### Calculated values of density, mean nearest-neighbour distance and net spin moment per atom for crystals of three elements

For 10 crystals of three elements, the density, mean nearest-neighbour distance and net spin moment per atom were calculated with LDA, using CP2K 2026.2. The results are collected in the following table.

```
crystal   structure  density (g/cm³)  mean nearest-neighbour distance (Å)  net moment per atom (μB)
MgMnS2          R3m            2.784                                2.378                     1.249
Mn5FeGe2       Amm2            8.892                                2.447                     1.168
MnCoGe     P6_3/mmc            9.066                                2.362                     0.985
CrGeTe3         R-3            6.334                                2.567                     0.600
TiCrO3          R3c            5.222                                1.943                     0.400
ZnNi2O4      spinel            6.244                                1.917                     0.283
VAsCl          P3m1            5.146                                2.385                     0.250
VCdO3          Cmcm            4.481                                1.843                     0.183
Co4Si3Ge         Pm            7.172                                2.249                     0.000
MgVSe2         C2/m            5.215                                2.619                     0.000
```

For the 3 crystals that contain manganese, the mean net spin moment per atom was 1.134 μB. For the rest of the table it was 0.245 μB. In this table, knowing the net spin moment per atom of a crystal said little about its density.